### Defect formation energy and maximum shift of a host atom of lithium interstitials

The table lists the defect formation energy and maximum shift of a host atom of 7 lithium interstitials. All values were calculated with SevenNet-0 in SevenNet.

| crystal | crystal structure | defect | defect formation energy (eV) | max. shift of a host atom (Å) |
|---|---|---|---|---|
| YAlO3 | Imma | Li interstitial, cell of 41 atoms | 2.820 | 0.44 |
| K2TaNbO6 | P4/mmm | Li interstitial, cell of 31 atoms | -0.213 | 0.32 |
| ScAs | rock salt | Li interstitial, cell of 33 atoms | 0.230 | 0.26 |
| SiC | wurtzite | Li interstitial, +1.5% biaxial strain in the (0001) plane, cell of 37 atoms | 0.971 | 0.14 |
| ScGaN2 | P3m1 | Li interstitial, cell of 37 atoms | -0.017 | 0.14 |
| CdS | I-4m2 | Li interstitial, −0.5% biaxial strain in the (001) plane, cell of 33 atoms | -1.516 | 0.12 |
| Ga2SbP | P-4m2 | Li interstitial, cell of 33 atoms | -0.569 | 0.10 |

Where the maximum shift of a host atom is larger, the defect formation energy is usually higher as well. One exception concerns the Li interstitial in K2TaNbO6 and the Li interstitial in SiC. Of the two, the Li interstitial in K2TaNbO6 has the larger maximum shift of a host atom, at 0.32 Å compared with 0.14 Å. Its defect formation energy of -0.213 eV is nevertheless lower than the 0.971 eV found for the Li interstitial in SiC.

Each defect is taken as neutral. Its energy is defined for atoms exchanged with the pure elements.